The table lists volume per atom and density for 7 crystals of the NiAs type, calculated with r2SCAN in the unnamed plane-wave code. The mean atomic mass follows directly from the composition and was not calculated.

```
crystal  volume per atom (Å³)  density (g/cm³)  mean atomic mass (u)
IrO                     11.68             14.8                   104
HfN                     11.61             13.8                    96
NiSb                    17.13              8.7                    90
GaN                      9.59              7.2                    42
CuI                     23.60              6.7                    95
AlAs                    18.06              4.7                    51
BaS                     33.28              4.2                    85
```

A lower density is mostly found in crystals whose volume per atom is larger. The trend fails for IrO against GaN. Volume per atom: 11.68 Å³ and 9.59 Å³. Density: 14.8 g/cm³ and 7.2 g/cm³. So IrO has the larger volume per atom, yet its density is higher. The denser crystal is IrO, despite its larger volume per atom. Its mean atomic mass of 104 u, against 42 u for GaN, outweighs the extra volume. BaS has the largest volume per atom in the table, 33.28 Å³, and GaN the smallest, 9.59 Å³.